Computed density, effective electron mass and volume per atom of crystals of space group P4/mmm

This table gives the density, effective electron mass and volume per atom of 11 crystals of space group P4/mmm. The values come from PBEsol calculations run in VASP.

| crystal | density (g/cm³) | electron mass (mₑ) | volume per atom (Å³) |
|---|---|---|---|
| La2ZnSnO6 | 7.21 | 0.7 | 12.854 |
| LaYIn2O6 | 6.66 | 0.6 | 13.800 |
| La2ZnSiO6 | 6.96 | 0.6 | 11.152 |
| NaCuO | 4.05 | 0.5 | 14.008 |
| HfAl2PbO6 | 8.83 | 0.5 | 10.070 |
| La2AlBO6 | 6.84 | 0.5 | 9.998 |
| CsTlF2 | 6.56 | 0.4 | 23.764 |
| Cs2LiInBr6 | 4.38 | 0.4 | 32.839 |
| KLiBr2 | 2.94 | 0.4 | 29.017 |
| KSn2BiO6 | 7.24 | 0.3 | 13.327 |
| MgSn2PbO6 | 7.16 | 0.3 | 13.094 |

The density and the volume per atom tend to move in opposite directions. Where the density is higher, the volume per atom is mostly smaller. Against the trend, the volume per atom of KSn2BiO6 is larger than that of La2AlBO6, at 13.327 Å³ against 9.998 Å³. This holds although the density of KSn2BiO6 is higher, at 7.24 g/cm³ against 6.84 g/cm³. Why is KSn2BiO6 denser than La2AlBO6? Its atoms are heavier on average, 58.15 u against 41.16 u. The larger volume per atom of KSn2BiO6 does not offset this. Density is mass over volume, so this is the entire reason. The density is almost equal for LaYIn2O6 (6.66 g/cm³) and CsTlF2 (6.56 g/cm³). The volume per atom is 13.800 Å³ for LaYIn2O6 and 23.764 Å³ for CsTlF2. Among these crystals, the density is highest for HfAl2PbO6 (8.83 g/cm³). It is lowest for KLiBr2 (2.94 g/cm³). The mean density is 6.87 g/cm³ for the 8 crystals that contain oxygen. It is 4.63 g/cm³ for the remaining crystals.